### Results for point defects in crystals that contain sulfur: distance to the site's neighbours and density of states near the Fermi level

This table holds calculated distance to the site's neighbours and density of states near the Fermi level for 12 point defects in crystals that contain sulfur. The calculations used PBE+D3(BJ) and were run in VASP.

| crystal | crystal structure | defect | mean distance to neighbours (Å) | DOS within 0.4 eV of the Fermi level (states/eV per atom) |
|---|---|---|---|---|
| TaMoS4 | P-6m2 | Re-doped, −1.2% biaxial strain in the (0001) plane, cell of 24 atoms | 2.3954 | 0.407 |
| TaMoSe2S2 | P-6m2 | Re-doped, cell of 24 atoms | 2.4137 | 0.234 |
| NbW2MoS8 | Cm | 6.25% P | 2.4246 | 0.335 |
| NbWSe2S2 | Pm | 12.5% As | 2.5603 | 0.485 |
| TiMoSeS3 | P3m1 | As-doped, cell of 24 atoms | 2.5951 | 0.360 |
| TaSnSe2S2 | P3m1 | 25% Cl | 2.6207 | 0.341 |
| TaNbSe2S2 | P-6m2 | Sb-doped, cell of 24 atoms | 2.6441 | 0.532 |
| Pt2TeSe2S | P3m1 | Cl-doped, cell of 24 atoms | 2.6518 | 0.319 |
| ScNbSe2S2 | P3m1 | Bi-doped, cell of 24 atoms | 2.6914 | 0.459 |
| VWS4 | P-6m2 | I-doped, cell of 24 atoms | 2.7412 | 0.329 |
| Ti2Se3S | P3m1 | Te-doped, cell of 24 atoms | 2.7444 | 0.324 |
| VReS4 | P-6m2 | 6.25% Sb | 2.8306 | 0.591 |

At the top of the distance to the site's neighbours range is VReS4 with 6.25% Sb with 2.8306 Å, and at the bottom is Re-doped TaMoS4 with 2.3954 Å. In this table, the distance to the site's neighbours and the density of states near the Fermi level show no clear relation. The distance to the site's neighbours hardly differs between Sb-doped TaNbSe2S2 (2.6441 Å) and Cl-doped Pt2TeSe2S (2.6518 Å), while the density of states near the Fermi level does: 0.532 states/eV per atom against 0.319 states/eV per atom.